# Table of density of states near the Fermi level, elastic constant C44 and elastic constant C12 for elemental crystals

The table below holds the density of states near the Fermi level, elastic constant C44 and elastic constant C12 for 12 elemental crystals. All values are computed with vdW-DF-cx in SIESTA.

| crystal | DOS within 0.2 eV of the Fermi level (states/eV per atom) | C44 (GPa) | C12 (GPa) |
|---|---|---|---|
| Ti (bcc) | 2.20 | 45 | 122.1 |
| Ti (fcc) | 1.66 | 64 | 106.5 |
| Co (fcc) | 1.16 | 169 | 196.9 |
| Ir (fcc) | 0.91 | 276 | 263.4 |
| Sn (Pm-3m) | 0.57 | 5 | 18.5 |
| W (bcc) | 0.46 | 156 | 219.6 |
| S (Pm-3m) | 0.46 | 10 | 67.1 |
| In (bcc) | 0.46 | 9 | 37.9 |
| Si (Pm-3m) | 0.44 | 12 | 40.2 |
| Cu (fcc) | 0.29 | 104 | 150.9 |
| Au (fcc) | 0.28 | 64 | 176.8 |
| Sn (P6_3/mmc) | 0.04 | 17 | 28.5 |

The density of states near the Fermi level and the elastic constant C12 appear unrelated in this set of crystals.